Calculated volume per atom, minimum optical phonon frequency and formation energy of crystals of space group P3m1

We computed the volume per atom, minimum optical phonon frequency and formation energy of 12 crystals of space group P3m1 at the PBEsol level in VASP 6.6.1, and the table gathers the values.

```
crystal    volume per atom (Å³)  min. optical phonon at Γ (cm⁻¹)  formation energy (eV/atom)
MgGeAsN                   17.89                           123.13                       -0.38
Zn8Se3S5                  20.42                            22.57                       -0.75
ZnBeSe2                   19.64                            71.28                       -0.69
GaBSb2                    22.87                            48.51                        0.31
GaAuPdSb                  19.43                            66.70                       -0.31
SiGe7                     22.37                            42.17                        0.01
NiPdSi                    12.60                           112.75                       -0.54
CsTiTlCl6                 27.78                            21.29                       -1.64
Pb2TeSe                   38.65                            28.57                       -0.29
B3BiSbAs                  17.23                            69.52                        0.47
LuCuS2                    18.78                            87.17                       -1.39
Cd6TeS5                   26.22                            22.63                       -0.55
```

The minimum optical phonon frequency ranges from 21.29 cm⁻¹ for CsTiTlCl6 to 123.13 cm⁻¹ for MgGeAsN. Broadly, where the volume per atom is larger, the minimum optical phonon frequency is lower. The trend does not hold for GaBSb2 and Zn8Se3S5. Although the volume per atom of GaBSb2 is larger (22.87 Å³ versus 20.42 Å³), its minimum optical phonon frequency (48.51 cm⁻¹) is higher than that of Zn8Se3S5 (22.57 cm⁻¹).